Calculated density and formation energy of crystals that contain chlorine

All entries in the table come from PBE calculations in Quantum ESPRESSO 7.5 and give the density and formation energy of 10 crystals that contain chlorine. Such calculations leave open whether all of these crystals can be made. Several are so far only on paper.

| crystal | structure | density (g/cm³) | formation energy (eV/atom) |
|---|---|---|---|
| CsSrCl3 | Cmcm | 3.0 | -2.359 |
| KLaCl4 | R-3m | 2.9 | -2.307 |
| ScCl2 | fluorite | 2.9 | -1.629 |
| Cs2AgSbCl6 | Fm-3m | 3.7 | -1.337 |
| KCuCl2 | P4/mmm | 3.0 | -0.904 |
| Ti2Pb2P3Cl3 | P-6m2 | 5.5 | -0.613 |
| Y2Ni3SbCl | R3m | 6.4 | -0.506 |
| CuCl2 | P2_1/c | 3.6 | -0.472 |
| YW6P4Cl4 | P-1 | 8.6 | -0.312 |
| Cu2SnP2Cl2 | Fmm2 | 3.9 | -0.208 |

Across the table, a higher formation energy and a higher density generally occur together. ScCl2 runs against this trend: its formation energy is higher than that of CsSrCl3 (-1.629 eV/atom against -2.359 eV/atom), yet its density is lower (2.9 g/cm³ against 3.0 g/cm³). For the 3 crystals that contain phosphorus, the mean density comes to 6.0 g/cm³. The other crystals average 3.6 g/cm³.